The table below gives the electron affinity, ionisation energy and minimum direct gap of 7 films that contain arsenic, calculated with PBEsol in VASP 6.6.1. Prior to these calculations, all structures had been relaxed using PBE.

| crystal | crystal structure | film | electron affinity (eV) | ionisation energy (eV) | minimum direct gap (eV) |
|---|---|---|---|---|---|
| Mg2As2O7(110) | C2/m | 15.5 Å | 4.432 | 7.6 | 3.2 |
| Al2AsP(010) | Cm | 4.0 Å | 3.807 | 5.8 | 2.2 |
| Ga3AlAs4(010) | Cm | 4.1 Å | 3.781 | 5.6 | 1.8 |
| Na3AsS4(001) | P-42_1c | 10.8 Å | 4.180 | 6.0 | 1.8 |
| LiBeAs(100) | P4/nmm | 7.5 Å | 2.902 | 4.2 | 1.5 |
| In2BAs3(11-20) | P3m1 | 8.1 Å | 4.205 | 4.8 | 0.8 |
| AlGa2As3(11-20) | P3m1 | 6.1 Å | 4.869 | 5.2 | 0.6 |

There is a general tendency for the ionisation energy to be higher where the minimum direct gap is larger, although the pattern is not strict. One departure from the trend involves LiBeAs(100) and AlGa2As3(11-20). The minimum direct gap is 1.5 eV for LiBeAs(100) and 0.6 eV for AlGa2As3(11-20), whereas the ionisation energy is 4.2 eV and 5.2 eV respectively, so the ionisation energy of LiBeAs(100) is lower despite its larger minimum direct gap. Of the crystals listed, Mg2As2O7(110) has the largest minimum direct gap, at 3.2 eV, and AlGa2As3(11-20) the smallest minimum direct gap, at 0.6 eV.